# Calculated c-axis Drude plasma energy, density of states near the Fermi level, volume per atom and formation energy of crystals that contain tin

For 8 crystals that contain tin we compute the c-axis Drude plasma energy, density of states near the Fermi level, volume per atom and formation energy with PBEsol, using GPAW 26.7.0, and collect the results in the table below.

| crystal | c-axis Drude plasma energy (eV) | DOS within 0.2 eV of the Fermi level (states/eV per atom) | volume per atom (Å³) | formation energy (eV/atom) |
|---|---|---|---|---|
| CoNiSn2 (P4/mmm) | 4.30 | 0.678 | 15.15 | 0.021 |
| V2Sn (I4/mmm) | 3.97 | 0.684 | 15.43 | −0.134 |
| InNiAuSn (P3m1) | 5.09 | 0.508 | 19.19 | −0.248 |
| Au2Sn (I4/mmm) | 6.03 | 0.284 | 19.48 | −0.131 |
| NiAuSnSb (P3m1) | 4.75 | 0.424 | 19.53 | −0.249 |
| Au2PdSn (P-6m2) | 6.41 | 0.480 | 20.38 | −0.003 |
| InAuPdSn (P3m1) | 5.67 | 0.496 | 20.77 | −0.380 |
| AuSn (NiAs type) | 6.94 | 0.318 | 22.58 | −0.219 |

The volume per atom and the c-axis Drude plasma energy largely move together: where the volume per atom is larger, the c-axis Drude plasma energy is usually higher too. Compare V2Sn with CoNiSn2. The volume per atom of V2Sn is larger (15.43 Å³ against 15.15 Å³), while its c-axis Drude plasma energy is lower (3.97 eV against 4.30 eV). The mean c-axis Drude plasma energy is 4.71 eV among the 3 crystals that contain nickel and 5.80 eV among the others. For Au2Sn the volume per atom is 19.48 Å³, for NiAuSnSb it is 19.53 Å³, almost the same. The c-axis Drude plasma energy, in contrast, differs clearly: 6.03 eV and 4.75 eV.